Listed below are 8 point defects in crystals that contain indium together with their maximum shift of a host atom and outward shift of the neighbours. These values were obtained from calculations with MACE-MPA-0 performed in MACE 0.3.16.

| crystal | crystal structure | defect | max. shift of a host atom (Å) | mean outward shift of neighbours (Å) |
|---|---|---|---|---|
| In3Sb2P | P3m1 | Sb-on-P antisite, cell of 24 atoms | 0.265 | 0.191 |
| In3SbP2 | P3m1 | Sb-on-P antisite (site 2 of 2), cell of 24 atoms | 0.210 | 0.177 |
| Al2GaInO6 | R3 | In-on-Al antisite (site 1 of 2), cell of 40 atoms | 0.203 | 0.161 |
| Sc2GaInO6 | R3 | In-on-Ga antisite, cell of 40 atoms | 0.151 | 0.116 |
| ScAlIn2N4 | R-3m | In-on-Sc antisite, cell of 32 atoms | 0.046 | 0.041 |
| InAlN2 | I-42d | Al-on-In antisite, cell of 32 atoms | 0.203 | −0.201 |
| Al3InAs4 | P-4m2 | Al vacancy (site 2 of 2), cell of 31 atoms | 0.217 | −0.216 |
| In3AsP2 | P3m1 | P vacancy (site 1 of 2), cell of 23 atoms | 0.776 | −0.307 |

Within this set of crystals, the maximum shift of a host atom and the outward shift of the neighbours showed no clear connection.